## Calculated bulk modulus, Poisson's ratio, longitudinal speed of sound and shear modulus of crystals of space group Cmmm

For 16 crystals of space group Cmmm, the table gives the bulk modulus, Poisson's ratio, longitudinal speed of sound and shear modulus. These are calculated values, obtained with MACE-MPA-0+D3(BJ) in MACE.

| crystal | bulk modulus (GPa) | Poisson's ratio | longitudinal speed of sound (km/s) | shear modulus (GPa) |
|---|---|---|---|---|
| K2PtI2Br2 | 11.3 | 0.227 | 2.2 | 7.5 |
| TaSbO4 | 157.6 | 0.356 | 5.5 | 50.2 |
| ScTaN2O | 137.5 | 0.402 | 5.6 | 28.8 |
| Lu3NbO7 | 173.3 | 0.274 | 5.9 | 92.2 |
| LiTa2AgO6 | 166.1 | 0.265 | 6.0 | 92.4 |
| Ba3ZrSn2O9 | 142.6 | 0.249 | 6.2 | 86.0 |
| SnTeO4 | 174.6 | 0.352 | 6.3 | 57.5 |
| SiGe2PbO8 | 201.3 | 0.262 | 7.2 | 114.0 |
| Sc3TaO7 | 179.1 | 0.281 | 7.4 | 92.1 |
| Zr3GeO8 | 189.6 | 0.305 | 7.5 | 84.9 |
| SiGeSn2O8 | 217.9 | 0.268 | 7.8 | 119.7 |
| HfSiGe2O8 | 236.3 | 0.253 | 7.9 | 139.5 |
| SiGe2SnO8 | 225.4 | 0.253 | 8.2 | 133.5 |
| SnSiO4 | 238.2 | 0.265 | 8.5 | 132.8 |
| Sc3InN4 | 208.4 | 0.218 | 8.5 | 144.5 |
| VAlO4 | 207.4 | 0.266 | 9.3 | 115.0 |

- The longitudinal speed of sound is highest for VAlO4, with 9.3 km/s, and lowest for K2PtI2Br2, with 2.2 km/s.
- If you sort the crystals by longitudinal speed of sound, the bulk modulus mostly increases along with it, though a few crystals break the pattern.
- Compare VAlO4 and HfSiGe2O8. The longitudinal speed of sound is higher for VAlO4 (9.3 km/s against 7.9 km/s), but the bulk modulus of VAlO4 is lower (207.4 GPa against 236.3 GPa), contrary to the trend.
- The mean longitudinal speed of sound is 7.9 km/s for the 5 crystals that contain silicon and 6.4 km/s for all others.